Here are 13 crystals that contain arsenic, and for each one we've got the formation energy and volume per atom, computed with PBE using GPAW 26.7.0.

```
crystal               formation energy (eV/atom)  volume per atom (Å³)
AlGa4As5 (Imm2)                            -0.37                  23.9
HfCo2RhIr3As4 (Amm2)                       -0.26                  15.1
Na2AgAs (Cmcm)                             -0.39                  23.5
InCd3As2P (P-6m2)                           0.03                  25.7
Cu4SnAs10 (R3m)                             0.04                  23.1
AlInAsP (I2_12_12_1)                       -0.40                  24.7
AlIn2As2N (I-4m2)                          -0.08                  22.4
Zn2GeAsP (P4mm)                             0.09                  20.7
Ga3InSb3As (Amm2)                          -0.19                  29.8
Nb3V3As2 (R32)                             -0.36                  15.2
Al2In4Sb3As3 (Cm)                          -0.20                  30.5
GeAs3 (Im-3m)                               0.10                  20.2
AlIn3B2As4P2 (C2)                           0.01                  21.7
```

If you try to line up formation energy against volume per atom here, no pattern really shows up.